The table lists the calculated ionisation energy and band gap of 7 films that contain zinc. All values were obtained with PBEsol in CP2K. The crystal structures were relaxed beforehand with HSE06.

```
crystal            crystal structure    film  ionisation energy (eV)  band gap (eV)
SrZnO2(010)                     Pnma   5.0 Å                   4.105           1.14
ZnAl4As4Se(11-20)                R3m   4.0 Å                   5.551           1.99
MgZn2P2(11-20)                 P-3m1   7.8 Å                   4.793           0.76
TaZn2N3(100)                  Cmc2_1   9.7 Å                   5.711           2.29
Sr2ZnBiP(010)                 P2_1/m   4.5 Å                   4.063           1.12
ZnCd4Te4Se(100)                I-4m2   9.0 Å                   5.236           1.35
Zn2GeSnAs4(100)                  I-4  11.5 Å                   4.857           0.51
```

Of all entries, TaZn2N3(100) has the largest band gap (2.29 eV) and Zn2GeSnAs4(100) the smallest band gap (0.51 eV). Ordering the crystals by band gap shows that the ionisation energy is generally higher where the band gap is larger. Compared with Zn2GeSnAs4(100), SrZnO2(010) has a larger band gap (1.14 eV against 0.51 eV) but an ionisation energy that is lower (4.105 eV against 4.857 eV). This pair runs against the tendency.